## Crystals that contain lanthanum: shear modulus, elastic constant C44 and mean nearest-neighbour distance

Here we consider 9 crystals that contain lanthanum and report their shear modulus, elastic constant C44 and mean nearest-neighbour distance, which were calculated at the PET-OMat-S level with UPET 0.3.1.

| crystal | shear modulus (GPa) | C44 (GPa) | mean nearest-neighbour distance (Å) |
|---|---|---|---|
| LaVBN (P4/nmm) | 72.2 | 74 | 1.98 |
| LaScIr4 (F-43m) | 60.1 | 72 | 2.83 |
| LaN (rock salt) | 65.0 | 67 | 2.65 |
| LaCoNiGe2 (I-4m2) | 48.5 | 64 | 2.55 |
| LaGdPt4 (F-43m) | 54.1 | 64 | 2.91 |
| LaP (rock salt) | 40.4 | 29 | 3.03 |
| LaZnPt2 (P4/mmm) | 23.1 | 25 | 2.86 |
| LaAs (rock salt) | 36.1 | 25 | 3.10 |
| La3ScBr3 (Pm-3m) | 18.1 | 14 | 3.11 |

Of all entries, LaVBN shows the highest elastic constant C44 and La3ScBr3 the lowest. Crystals with a higher elastic constant C44 tend to have a higher shear modulus as well. Not every pair follows this pattern. Although LaScIr4 has a higher elastic constant C44 than LaN, 72 GPa versus 67 GPa, its shear modulus of 60.1 GPa is lower than that of LaN, which is 65.0 GPa. The series LaN 67 GPa, LaP 29 GPa, LaAs 25 GPa shows the elastic constant C44 falling at every step as one element descends its group.